### Films with (11-20) faces: surface energy and mean nearest-neighbour distance

Calculations with MACE-MPA-0 in MACE 0.3.16 supplied the surface energy and mean nearest-neighbour distance for the 14 films with (11-20) faces listed here.

<table>
<tr><th>crystal</th><th>crystal structure</th><th>film</th><th>surface energy (J/m²)</th><th>mean nearest-neighbour distance (Å)</th></tr>
<tr><td>AlGaO3(11-20)</td><td>R3c</td><td>4.9 Å</td><td>1.488</td><td>1.84</td></tr>
<tr><td>MgZnO2(11-20)</td><td>P3m1</td><td>9.8 Å</td><td>1.130</td><td>1.95</td></tr>
<tr><td>MgGaInO4(11-20)</td><td>R3m</td><td>5.1 Å</td><td>1.114</td><td>1.97</td></tr>
<tr><td>InCuO2(11-20)</td><td>P3m1</td><td>3.5 Å</td><td>0.438</td><td>1.97</td></tr>
<tr><td>ZrNbC2(11-20)</td><td>R-3m</td><td>4.8 Å</td><td>3.009</td><td>2.21</td></tr>
<tr><td>FeCoSi4(11-20)</td><td>R-3m</td><td>5.7 Å</td><td>1.515</td><td>2.30</td></tr>
<tr><td>CsInO2(11-20)</td><td>P6_3/mmc</td><td>8.5 Å</td><td>0.308</td><td>2.35</td></tr>
<tr><td>FeNi(11-20)</td><td>WC type</td><td>7.4 Å</td><td>2.558</td><td>2.43</td></tr>
<tr><td>Al2NiAg(11-20)</td><td>R-3m</td><td>4.2 Å</td><td>1.137</td><td>2.52</td></tr>
<tr><td>GaIn2As3(11-20)</td><td>P3m1</td><td>4.3 Å</td><td>0.409</td><td>2.53</td></tr>
<tr><td>InP(11-20)</td><td>wurtzite</td><td>6.3 Å</td><td>0.518</td><td>2.54</td></tr>
<tr><td>TiAl(11-20)</td><td>WC type</td><td>8.5 Å</td><td>1.563</td><td>2.74</td></tr>
<tr><td>ScNb(11-20)</td><td>WC type</td><td>4.6 Å</td><td>1.270</td><td>2.81</td></tr>
<tr><td>BaNa2S2(11-20)</td><td>P-3m1</td><td>6.8 Å</td><td>0.528</td><td>2.85</td></tr>
</table>

Among these crystals, BaNa2S2(11-20) has the largest mean nearest-neighbour distance, at 2.85 Å, and AlGaO3(11-20) the smallest, at 1.84 Å. The surface energy does not appear to follow the mean nearest-neighbour distance in any recognisable way here.